**Tabulated band gap, formation energy, mean nearest-neighbour distance and elastic constant C44 for crystals that contain rubidium**

Calculated values of the band gap, formation energy, mean nearest-neighbour distance and elastic constant C44 are given below for 6 crystals that contain rubidium. They were obtained with PBE, using SIESTA 5.4.2.

```
crystal	structure	band gap (eV)	formation energy (eV/atom)	mean nearest-neighbour distance (Å)	C44 (GPa)
RbF	rock salt	5.5	-2.860	2.860	14
Rb2MoO4	spinel	4.3	-2.153	2.115	15
Rb5ICl4	P4/mmm	4.0	-1.978	3.381	3
Cs3Rb2I3Br2	I4/mmm	3.8	-2.017	3.611	4
RbKH2	R-3m	3.1	-0.306	2.922	10
RbLiS	P6_3/mmc	2.4	-1.254	2.805	16
```

The elastic constant C44 and the mean nearest-neighbour distance are broadly related in the opposite sense, a higher elastic constant C44 usually going with a smaller mean nearest-neighbour distance. The tendency does not hold for Cs3Rb2I3Br2 and Rb5ICl4. Here Cs3Rb2I3Br2 has the higher elastic constant C44 (4 GPa, against 3 GPa for Rb5ICl4), but its mean nearest-neighbour distance, 3.611 Å, is larger than the 3.381 Å found for Rb5ICl4. Of all entries, the elastic constant C44 of RbLiS is the highest, with 16 GPa. The elastic constant C44 of Rb5ICl4 is the lowest, with 3 GPa.